This record gives calculated maximum shift of a host atom and outward shift of the neighbours for 10 point defects in crystals that contain indium. The calculations were run in tblite with GFN1-xTB.

```
crystal	crystal structure	defect	max. shift of a host atom (Å)	mean outward shift of neighbours (Å)
Al3In2P5	Imm2	In-on-Al antisite (site 1 of 2), cell of 30 atoms	0.2	0.22
GaIn2P3	P3m1	In-on-Ga antisite (site 2 of 2), cell of 36 atoms	0.2	0.16
Ga4InAs2P3	R3m	In-on-Ga antisite (site 2 of 4), cell of 30 atoms	0.2	0.16
Ga2In2AsP3	R3m	P-on-As antisite, cell of 32 atoms	0.1	-0.04
Ga3InO6	Cm	O vacancy (site 1 of 6), cell of 29 atoms	0.3	-0.06
AlGa4In3P8	Pm	P vacancy (site 8 of 8), cell of 31 atoms	0.6	-0.17
Al2InAs2P	Imm2	Al-on-In antisite, cell of 30 atoms	0.3	-0.24
Al2In5P5N2	Imm2	P vacancy (site 5 of 5), cell of 27 atoms	0.4	-0.33
Al2GaIn2P5	I-4m2	P vacancy (next to 4 Al), cell of 29 atoms	0.4	-0.36
In4AsP3	I-42m	P vacancy (site 2 of 2), cell of 31 atoms	0.5	-0.45
```

The upper end of the maximum shift of a host atom range was 0.6 Å, for the P vacancy in AlGa4In3P8. The lower end was 0.1 Å, for the P-on-As antisite in Ga2In2AsP3. As a rule, where the maximum shift of a host atom was larger, the outward shift of the neighbours was smaller. The P vacancy in AlGa4In3P8 and the P vacancy in Al2GaIn2P5 went against this trend. The P vacancy in AlGa4In3P8 had the larger maximum shift of a host atom of the two (0.6 Å against 0.4 Å), yet its outward shift of the neighbours was larger: -0.17 Å against -0.36 Å. Another departure from the tendency was recorded for the In-on-Al antisite in Al3In2P5 against the P-on-As antisite in Ga2In2AsP3. Although the In-on-Al antisite in Al3In2P5 had the larger maximum shift of a host atom of the two (0.2 Å versus 0.1 Å), its outward shift of the neighbours was larger than that of the P-on-As antisite in Ga2In2AsP3 (0.22 Å versus -0.04 Å).